Listed below are the band gap, maximum zone-centre phonon frequency without LO shift and minimum optical phonon frequency of 15 crystals of space group R-3m. None of the values is taken from experiment: each was calculated with PBE+D3(BJ), with Quantum ESPRESSO used for the runs.

| crystal | band gap (eV) | max. phonon at Γ, no LO shift (cm⁻¹) | min. optical phonon at Γ (cm⁻¹) |
|---|---|---|---|
| Bi2Te3 | 0.2 | 141 | 43 |
| CdBr2 | 2.7 | 158 | 76 |
| Sb2Te3 | 0.0 | 166 | 53 |
| Cd2I3Cl | 1.9 | 175 | 36 |
| Bi2Se3 | 0.2 | 179 | 43 |
| Sb2Se3 | 0.0 | 206 | 55 |
| LiBiBr4 | 0.0 | 218 | 16 |
| CdCl2 | 3.5 | 223 | 126 |
| LiAsBr4 | 0.0 | 242 | -49 |
| ZnCl2 | 4.2 | 254 | 121 |
| Bi2S3 | 0.5 | 264 | 44 |
| MgCl2 | 5.6 | 346 | 156 |
| LiAlSe2 | 1.5 | 414 | 111 |
| MgAl2Se2S2 | 2.3 | 576 | 42 |
| LiAlO2 | 6.5 | 719 | 263 |

As a rule, though not without exceptions, the minimum optical phonon frequency is higher for those crystals whose band gap is larger. Exceptions do occur. For Cd2I3Cl, a band gap of 1.9 eV is found together with a minimum optical phonon frequency of 36 cm⁻¹, and for Sb2Se3, a band gap of 0.0 eV together with a minimum optical phonon frequency of 55 cm⁻¹. Thus Cd2I3Cl has the larger band gap, but its minimum optical phonon frequency is lower. The table may be divided into the 3 crystals that contain aluminium and the others. The mean minimum optical phonon frequency is 139 cm⁻¹ in the first group and 60 cm⁻¹ in the second. The minimum optical phonon frequency ranges from -49 cm⁻¹ for LiAsBr4 to 263 cm⁻¹ for LiAlO2.

Each negative frequency in the table is taken to represent an imaginary mode, and it follows that the structure is not stable in this form.